## Poisson's ratio and transverse speed of sound for crystals that contain indium

Each row is one of 13 crystals that contain indium. The columns hold Poisson's ratio and transverse speed of sound. The values come from PET-OMat-S calculations run in UPET.

| crystal | structure | Poisson's ratio | transverse speed of sound (km/s) |
|---|---|---|---|
| InPtSn | P-4m2 | 0.37 | 1.6 |
| Al3InAg4Te8 | C2 | 0.33 | 1.7 |
| AlInPt5 | P4/mmm | 0.37 | 1.8 |
| Sr4In2PN | Amm2 | 0.29 | 1.8 |
| In2Cu2TeS3 | C2 | 0.32 | 2.1 |
| InCo2Sb | P2_1 | 0.33 | 2.2 |
| GaIn4As3P2 | R3m | 0.27 | 2.4 |
| Ga3In2As5 | C2 | 0.26 | 2.4 |
| AlGaIn6N8 | P3m1 | 0.29 | 3.2 |
| Li3InCo2O6 | C2/m | 0.30 | 3.2 |
| AlGaInP3 | P6_3mc | 0.26 | 3.3 |
| Sc5In2N7 | C2/m | 0.23 | 4.7 |
| Al6InN7 | R-3m | 0.23 | 5.8 |

The transverse speeds of sound mostly run against the Poisson's ratios. A crystal with a higher Poisson's ratio usually has a lower transverse speed of sound. Compare InCo2Sb with Sr4In2PN. The Poisson's ratio of InCo2Sb, 0.33, is higher than the 0.29 of Sr4In2PN. The transverse speed of sound of InCo2Sb, 2.2 km/s, is higher than the 1.8 km/s of Sr4In2PN. This goes against the tendency.

A further case runs against the tendency. For AlGaIn6N8, the Poisson's ratio is 0.29, and for Ga3In2As5 it is 0.26. The transverse speed of sound of AlGaIn6N8 is higher, at 3.2 km/s compared to 2.4 km/s for Ga3In2As5. The 4 crystals that contain nitrogen have a mean Poisson's ratio of 0.26. The others have a mean of 0.31.

Some crystals in this set exist only on paper. Calculations of this kind cannot tell which ones can be made.